The table covers 8 crystals of four elements. Its columns give the elastic constant C33 and elastic constant C44, computed with r2SCAN+D3(BJ) in GPAW. Mean atomic mass comes from the chemical formula alone. No calculation was needed for it.

\begin{tabular}{lrrrr}
\hline
crystal & structure & C33 (GPa) & C44 (GPa) & mean atomic mass (u) \\
\hline
ZnHg2Te2S & P3m1 & 91 & 13.48 & 125.64 \\
ZnCd2Te2S & P3m1 & 94 & 13.61 & 96.24 \\
AlGaInSb3 & P3m1 & 113 & 22.82 & 96.13 \\
Na2Ag2TeSe & P4mm & 65 & 14.78 & 78.05 \\
Zn3HgSe2S2 & P3m1 & 129 & 21.96 & 77.35 \\
AlGaInAs3 & P3m1 & 153 & 30.45 & 72.72 \\
Mg3HgSe2S2 & P3m1 & 86 & 14.82 & 61.95 \\
Ca2H2BrCl & P4mm & 35 & 32.81 & 32.92 \\
\hline
\end{tabular}

The highest elastic constant C44 belongs to Ca2H2BrCl, with 32.81 GPa. The lowest elastic constant C44 belongs to ZnHg2Te2S, with 13.48 GPa. Crystals with a higher elastic constant C44 tend to have a lower mean atomic mass. The rule is not strict. AlGaInSb3 and Mg3HgSe2S2 break the pattern. With 22.82 GPa against 14.82 GPa, AlGaInSb3 has the higher elastic constant C44. Its mean atomic mass of 96.13 u is higher than the 61.95 u of Mg3HgSe2S2. For the 3 crystals that contain tellurium, the elastic constant C44 averages 13.96 GPa. For all the others it averages 24.57 GPa.